**Band gaps of crystals of space group I-42m**

This table gives calculated band gaps for 10 crystals of space group I-42m. The calculations used mBJ and were run in VASP. Relaxation of the structures was done separately, with PBEsol. The mean atomic mass is set by the formula alone, not by the calculations.

```
crystal,band gap (eV),mean atomic mass (u)
K3TaO8,5.49,35.5
Zr3GeO8,5.10,39.5
ScAl2BiO6,3.60,40.4
Rb2GaInSe4,2.95,83.9
K2GaInSe4,2.91,72.3
Cs2GaInSe4,2.83,95.8
Rb2HgSnTe4,0.99,125.1
AlIn3S4,0.55,62.5
MgCu2SnSe4,0.46,73.2
CdCu2SnTe4,0.27,108.6
```

Of all entries, K3TaO8 has the largest band gap (5.49 eV) and CdCu2SnTe4 the smallest band gap (0.27 eV). Where the band gap is larger, the mean atomic mass is usually lower. Rb2GaInSe4 and AlIn3S4 run the other way. The band gap of Rb2GaInSe4, at 2.95 eV, is larger than the 0.55 eV of AlIn3S4, yet the mean atomic mass of Rb2GaInSe4 is higher, at 83.9 u against 62.5 u. Likewise, Cs2GaInSe4 has a larger band gap than MgCu2SnSe4, at 2.83 eV against 0.46 eV, and still a higher mean atomic mass, at 95.8 u against 73.2 u.